The table below lists the formation energy, mean nearest-neighbour distance and density of 18 crystals that contain palladium, all calculated with PBEsol in the unnamed code.

| crystal | structure | formation energy (eV/atom) | mean nearest-neighbour distance (Å) | density (g/cm³) |
|---|---|---|---|---|
| Cs4PdPt | R-3m | 0.079 | 3.4559 | 5.3 |
| Au5PdSn6 | P-3m1 | -0.269 | 2.7923 | 11.4 |
| PdPt2Sn6 | P-3m1 | -0.466 | 2.7836 | 10.0 |
| PdPtSnBi | P3m1 | -0.420 | 2.7434 | 12.4 |
| NiPd2Sn | Heusler | -0.349 | 2.6781 | 11.0 |
| PdRh7Mo | Imm2 | -0.117 | 2.6341 | 12.4 |
| Ni3Pd3Sn2 | Pmm2 | -0.314 | 2.6257 | 10.7 |
| TiPdSi | P4/nmm | -0.424 | 2.5690 | 6.6 |
| PdPtGe2 | Pmc2_1 | -0.515 | 2.4842 | 11.6 |
| PdPt3SiGe3 | Pm | -0.564 | 2.4646 | 12.3 |
| Pd2IrRuGe2 | P4/nmm | -0.178 | 2.4319 | 11.8 |
| PdRu3Si3Ge | Pm | -0.563 | 2.4297 | 8.5 |
| Pd8Si3Ge | Pm | -0.707 | 2.4000 | 9.8 |
| PdPt3Si8 | C2/m | -0.452 | 2.3879 | 8.1 |
| NiPdSiGe | Pmn2_1 | -0.479 | 2.3613 | 7.9 |
| Co3Pd2Si10 | C2/m | -0.476 | 2.2999 | 5.4 |
| Ni6PdPtSi8 | Pm | -0.599 | 2.2942 | 7.3 |
| CaPdS2O | Cmcm | -0.999 | 2.1886 | 4.4 |

Cs4PdPt comes out with the highest formation energy, at 0.079 eV/atom, while CaPdS2O has the lowest formation energy, at -0.999 eV/atom. There is a rough trend that the mean nearest-neighbour distance is larger where the formation energy is higher. Pd2IrRuGe2 and PdPt2Sn6 go the other way. Although the formation energy of Pd2IrRuGe2 (-0.178 eV/atom) is higher than that of PdPt2Sn6 (-0.466 eV/atom), the mean nearest-neighbour distance of Pd2IrRuGe2 (2.4319 Å) is smaller than that of PdPt2Sn6 (2.7836 Å).

These results don't settle whether each crystal can be made. Some of them have only ever existed on paper.